# Computed mean nearest-neighbour distance and density of crystals of four elements

For 8 crystals of four elements I ran PET-OMAD-S calculations in UPET. The table gives the resulting mean nearest-neighbour distance and density. Unlike the other columns, the mean atomic mass needs no calculation. The formula gives it.

```
crystal,mean nearest-neighbour distance (Å),mean atomic mass (u),density (g/cm³)
Na4Au2SbAs (Amm2),2.8111,85,5.995
Zn2HgTe2Se (I-4m2),2.5894,111,6.565
Li3Ag3AsP (P3m1),2.5723,56,5.731
MgZnPI (P3m1),2.4417,62,3.698
BaSrFe4P4 (Cmmm),2.3883,57,5.728
Al2GaIn3N6 (Cm),1.9630,46,5.838
IrWMoO9 (P4mm),1.8865,51,6.301
ZrSiGeN4 (Cm),1.8481,35,5.373
```

Na4Au2SbAs has the largest mean nearest-neighbour distance in the table, 2.8111 Å. ZrSiGeN4 has the smallest, 1.8481 Å. A larger mean nearest-neighbour distance tends to go with a higher mean atomic mass, though not in every case.

Compare Na4Au2SbAs and Zn2HgTe2Se. The mean nearest-neighbour distance of Na4Au2SbAs is larger (2.8111 Å against 2.5894 Å), but its mean atomic mass, 85 u, is lower than that of Zn2HgTe2Se, 111 u. Zn2HgTe2Se and Li3Ag3AsP have nearly the same mean nearest-neighbour distance, 2.5894 Å and 2.5723 Å, but clearly different mean atomic masses: 111 u and 56 u.